## Computed transverse speed of sound, elastic constant C44, elastic constant C33 and elastic constant C11, crystals that contain arsenic

Listed below are 8 crystals that contain arsenic with their transverse speed of sound, elastic constant C44, elastic constant C33 and elastic constant C11. All values were calculated with MACE-MPA-0, using MACE.

| crystal | structure | transverse speed of sound (km/s) | C44 (GPa) | C33 (GPa) | C11 (GPa) |
|---|---|---|---|---|---|
| Ga2BiAs | P3m1 | 1.652 | 16 | 78.6 | 63.0 |
| In5AsP4 | R3m | 2.380 | 23 | 114.8 | 107.9 |
| Sc2AsS | R-3m | 3.792 | 77 | 142.4 | 162.3 |
| GaAlAs2 | P3m1 | 2.756 | 26 | 149.0 | 123.2 |
| Ni2As | P-62m | 1.452 | 8 | 149.9 | 221.2 |
| Li5TiAs2N | P4/mmm | 3.355 | 47 | 160.8 | 69.2 |
| FeAgAs | P4/nmm | 1.832 | 17 | 172.8 | 167.1 |
| Zr5As3C2 | R-3m | 3.545 | 115 | 201.8 | 270.2 |

Crystals with a higher elastic constant C44 mostly have a higher transverse speed of sound as well. Zr5As3C2 and Sc2AsS are an exception. The elastic constant C44 of Zr5As3C2, 115 GPa, exceeds that of Sc2AsS, 77 GPa, yet the transverse speed of sound of Zr5As3C2 is lower: 3.545 km/s against 3.792 km/s. Of the crystals listed, Sc2AsS has the highest transverse speed of sound (3.792 km/s). The lowest belongs to Ni2As (1.452 km/s).